Calculations with PET-OMat-S, run in UPET 0.3.1, supply the elastic constant C44 and Debye temperature of the 7 crystals that contain cadmium in the table. The mean atomic mass does not come from the calculations but follows directly from the formula.

```
crystal	structure	C44 (GPa)	elastic Debye temperature (K)	mean atomic mass (u)
Cd2SiSnP4	I-4	45.59	318	61.94
Li2CdSiGe2	R3m	24.41	285	49.94
Cd6Mo	Fm-3m	47.84	258	110.06
MgCd2CuS4	P3m1	12.55	234	55.11
MgCd3SeS3	P3m1	15.26	225	67.09
Cd4Hg2Se3S3	P3m1	13.61	179	98.66
ZnCd5Te4Se2	P3m1	12.91	172	107.98
```

Crystals with a higher Debye temperature tend to have a higher elastic constant C44 as well. MgCd2CuS4 and Cd4Hg2Se3S3 run against this trend: MgCd2CuS4 has the higher Debye temperature (234 K against 179 K), yet its elastic constant C44 is lower, 12.55 GPa against 13.61 GPa.